Using VASP 6.6.1 and mBJ, I worked out the effective electron mass and band gap of 10 crystals that contain lead. The results are gathered in the table. Before these calculations, I had relaxed the crystal structures with PBE.

| crystal | electron mass (mₑ) | band gap (eV) |
|---|---|---|
| ZnSn2PbO6 (Cm) | 0.5 | 3.20 |
| Ta2Pb2O7 (Fd-3m) | 1.0 | 1.93 |
| ZrSnPb2O6 (P4mm) | 0.4 | 3.38 |
| NaLaPb2O6 (I-42m) | 0.3 | 0.52 |
| Zn2PbO4 (spinel) | 0.2 | 0.70 |
| SrZr2PbO6 (Pmm2) | 0.8 | 4.30 |
| Si2PbN4 (I-42d) | 0.3 | 1.49 |
| Sr2SnPbO6 (I4/m) | 0.3 | 1.57 |
| SnPbTeS (R3m) | 0.2 | 0.67 |
| HfPbO3 (cubic perovskite) | 0.3 | 3.51 |

The band gap and the effective electron mass largely move in step: the larger the one, the larger the other, as a rule. The tendency does not hold for HfPbO3 compared with Ta2Pb2O7. Although the band gap of HfPbO3 is larger (3.51 eV against 1.93 eV), its effective electron mass, 0.3 mₑ, is smaller than the 1.0 mₑ of Ta2Pb2O7.